## Worked example with crystals of space group P4/mmm: density and volume per atom

In this example, the unnamed code and PBE were used to calculate the density and volume per atom for 7 crystals of space group P4/mmm, and the results are collected in the table below. Unlike the other columns, the mean atomic mass comes from the formula alone, not from the calculations.

| crystal | density (g/cm³) | mean atomic mass (u) | volume per atom (Å³) |
|---|---|---|---|
| Ta5C | 13.94 | 152.8 | 18.20 |
| GaIr5 | 19.72 | 171.8 | 14.46 |
| HfO2 | 10.55 | 70.2 | 11.04 |
| MgZrC | 3.29 | 42.5 | 21.44 |
| NbSi | 6.42 | 60.5 | 15.64 |
| WMo3Ge8 | 9.46 | 87.7 | 15.39 |
| GaSn4S3 | 5.37 | 80.1 | 24.76 |

As a general pattern, the volume per atom tends to be smaller where the density is higher. Some crystals may not follow it. Exceptions do occur, such as Ta5C compared with WMo3Ge8. With 13.94 g/cm³ against 9.46 g/cm³, Ta5C has the higher density, but its volume per atom (18.20 Å³) is larger than that of WMo3Ge8 (15.39 Å³).

Since density is mean atomic mass divided by volume per atom, a larger volume can be outweighed by heavier atoms. That is what happens for Ta5C: its mean atomic mass is 152.8 u, against 87.7 u for WMo3Ge8, so it ends up denser despite its larger volume per atom. A quick scan shows that the volume per atom ranges from 11.04 Å³ for HfO2 up to 24.76 Å³ for GaSn4S3.